Minimum optical phonon frequency and elastic constant C44 of crystals of three elements

The table below lists minimum optical phonon frequency and elastic constant C44 for 15 crystals of three elements. All values were calculated with PET-MAD-S 1.6 in UPET 0.3.1.

| crystal | structure | min. optical phonon at Γ (cm⁻¹) | C44 (GPa) |
|---|---|---|---|
| Zn4Te3Se | P-43m | 61 | 34 |
| CdAg4Sb2 | R-3m | 34 | 3 |
| SrMgF4 | R-3m | −119 | 57 |
| TiTaCu2 | Heusler | 82 | 47 |
| Zr3Ge3N8 | R3 | 91 | 64 |
| Pd5SiSn | R3m | 75 | 31 |
| BaTiO3 | cubic perovskite | −210 | 126 |
| In2SbAs | R3m | 39 | 19 |
| AlCu2Ru | P-3m1 | 94 | 60 |
| Ti3Nb2Al11 | P4mm | 88 | 86 |
| VZn2Al | P4/mmm | 167 | 97 |
| AlTlAs2 | P4/mmm | 33 | 3 |
| LiIn2Ge | Heusler | 53 | 10 |
| ReMoO6 | P4/mmm | −131 | 65 |
| SiSn2Pb | P3m1 | 31 | 16 |

The highest minimum optical phonon frequency belongs to VZn2Al, with 167 cm⁻¹. The lowest belongs to BaTiO3, with −210 cm⁻¹. I see no clear relation between elastic constant C44 and minimum optical phonon frequency in this table. 4 crystals in the table contain aluminium. Their mean minimum optical phonon frequency is 96 cm⁻¹, against 1 cm⁻¹ for the others. Similar elastic constant C44 doesn't mean similar minimum optical phonon frequency here. Zr3Ge3N8 and ReMoO6 have 64 GPa and 65 GPa for the first, and 91 cm⁻¹ and −131 cm⁻¹ for the second.

Please read the negative entries in the phonon table as imaginary frequencies. Each of them shows that the structure is not stable in this form.